Overview of point defects in crystals that contain strontium with calculated substitution energy and change in volume per atom

Below are 10 point defects in crystals that contain strontium, each with its substitution energy and change in volume per atom as calculated with MACE-MPA-0 in MACE 0.3.16.

```json
[
  {"crystal": "BaSrTi2O6", "crystal structure": "R3m", "defect": "Cl-doped, cell of 30 atoms", "substitution energy (eV)": 2.647, "change in volume (%)": 4.06},
  {"crystal": "SrLu2O4", "crystal structure": "Cmcm", "defect": "In-doped, cell of 28 atoms", "substitution energy (eV)": 3.915, "change in volume (%)": -0.81},
  {"crystal": "Sr3AlO", "crystal structure": "Pm-3m", "defect": "N-doped, cell of 40 atoms", "substitution energy (eV)": 4.145, "change in volume (%)": 0.63},
  {"crystal": "RbSr3AsSe2", "crystal structure": "P4/mmm", "defect": "Te-doped, cell of 28 atoms", "substitution energy (eV)": -1.548, "change in volume (%)": 2.09},
  {"crystal": "BaSrNb2O6", "crystal structure": "Fm-3m", "defect": "N-doped, cell of 30 atoms", "substitution energy (eV)": 2.663, "change in volume (%)": -0.06},
  {"crystal": "SrCu2As2", "crystal structure": "I4/mmm", "defect": "Li-doped, cell of 25 atoms", "substitution energy (eV)": -0.918, "change in volume (%)": 0.37},
  {"crystal": "SrHfP2", "crystal structure": "R-3m", "defect": "Ba-doped, cell of 28 atoms", "substitution energy (eV)": 0.525, "change in volume (%)": 1.23},
  {"crystal": "BaSrHfTiO6", "crystal structure": "I-4", "defect": "Sb-doped, cell of 40 atoms", "substitution energy (eV)": 5.185, "change in volume (%)": 1.06},
  {"crystal": "Sr2HfO4", "crystal structure": "Pbam", "defect": "Ca-doped, cell of 28 atoms", "substitution energy (eV)": -0.278, "change in volume (%)": -1.31},
  {"crystal": "SrAuSi3", "crystal structure": "I4mm", "defect": "Pd-doped, +0.75% biaxial strain in the (001) plane, cell of 45 atoms", "substitution energy (eV)": -0.914, "change in volume (%)": -0.13}
]
```

Of all entries, Sb-doped BaSrHfTiO6 reaches the highest substitution energy (5.185 eV), while Te-doped RbSr3AsSe2 shows the lowest (-1.548 eV). In this table, the substitution energy and the change in volume per atom show no clear relation.

Cl-doped BaSrTi2O6 and N-doped BaSrNb2O6 have nearly the same substitution energy (2.647 eV and 2.663 eV) but clearly different values of the change in volume per atom (4.06 % and -0.06 %). Averaged over the 6 crystals that contain oxygen, the substitution energy is 3.046 eV, compared with -0.714 eV for the rest.